Crystals of space group R-3m: formation energy, volume per atom, minimum optical phonon frequency and maximum zone-centre phonon frequency without LO shift

The table covers 11 crystals of space group R-3m. Their formation energy, volume per atom, minimum optical phonon frequency and maximum zone-centre phonon frequency without LO shift were not measured but calculated, using PBE as implemented in VASP 6.6.1.

| crystal | formation energy (eV/atom) | volume per atom (Å³) | min. optical phonon at Γ (cm⁻¹) | max. phonon at Γ, no LO shift (cm⁻¹) |
|---|---|---|---|---|
| Li6AgBiO6 | -1.4928 | 10.81 | -59 | 579 |
| LaTaO4 | -3.0638 | 12.57 | -159 | 684 |
| LiBiO2 | -1.3207 | 13.80 | -180 | 406 |
| FePd | 0.0176 | 13.92 | 110 | 229 |
| InCu3O2 | -0.4610 | 16.65 | 54 | 594 |
| LuYSe2F2 | -2.8471 | 20.92 | 41 | 416 |
| Rb2Sn2O3 | -1.4339 | 24.61 | 30 | 640 |
| SrMgCl4 | -2.0181 | 25.32 | -137 | 271 |
| KSbS2 | -0.6861 | 26.61 | 40 | 247 |
| K4ZnP2 | -0.4112 | 34.95 | 52 | 395 |
| Cs2Rb2PBr | -0.7265 | 51.56 | 32 | 167 |

Where the formation energy was higher, the minimum optical phonon frequency was mostly higher too. An example that did not follow was LiBiO2 against LuYSe2F2. The formation energy was -1.3207 eV/atom for LiBiO2 and -2.8471 eV/atom for LuYSe2F2, yet the minimum optical phonon frequency of LiBiO2 (-180 cm⁻¹) was lower than that of LuYSe2F2 (41 cm⁻¹). The formation energy was highest for FePd and lowest for LaTaO4, with values of 0.0176 eV/atom and -3.0638 eV/atom.

Where the phonon table showed a negative frequency, that frequency was in fact imaginary, and the structure was therefore not stable in this form.